The surface energy and mean nearest-neighbour distance of 14 films with (101) faces that contain silicon are listed in the table below. All values were calculated at the PET-OMat-S level with UPET.

| crystal | crystal structure | film | surface energy (J/m²) | mean nearest-neighbour distance (Å) |
|---|---|---|---|---|
| Cu2SiO4(101) | I-42m | 3.9 Å | 0.469 | 1.7032 |
| Co2NiSi6(101) | I4/mmm | 7.4 Å | 1.561 | 2.3047 |
| CoIrSi4(101) | P4/mmm | 6.4 Å | 1.072 | 2.3184 |
| NiRuSi4(101) | P4/mmm | 12.8 Å | 1.033 | 2.3261 |
| EuCo2Si2(101) | I4/mmm | 7.3 Å | 1.672 | 2.3470 |
| CeFe2Si2(101) | I4/mmm | 3.6 Å | 1.978 | 2.3545 |
| LaFe2Si2(101) | I4/mmm | 15.0 Å | 1.715 | 2.3978 |
| NiSi(101) | P4/mmm | 10.1 Å | 0.678 | 2.4063 |
| Pt2Si(101) | I4/mmm | 9.8 Å | 1.272 | 2.4218 |
| LaMn2Si2(101) | I4/mmm | 11.3 Å | 1.608 | 2.4872 |
| VMo4Si2Ge(101) | I4/mcm | 4.3 Å | 1.956 | 2.4928 |
| Re2Si(101) | I4/mmm | 11.1 Å | 3.106 | 2.5273 |
| WSi2(101) | I4/mmm | 11.9 Å | 2.109 | 2.5825 |
| Zr2Si(101) | I4/mcm | 6.2 Å | 1.844 | 2.7181 |

The smallest mean nearest-neighbour distance is obtained for Cu2SiO4(101), with 1.7032 Å, and the largest for Zr2Si(101), with 2.7181 Å. Crystals with a higher surface energy tend to have a larger mean nearest-neighbour distance as well. This tendency does not hold for Co2NiSi6(101) and NiSi(101). Although Co2NiSi6(101) has the higher surface energy of the two (1.561 J/m² against 0.678 J/m²), its mean nearest-neighbour distance, 2.3047 Å, is smaller than that of NiSi(101), 2.4063 Å.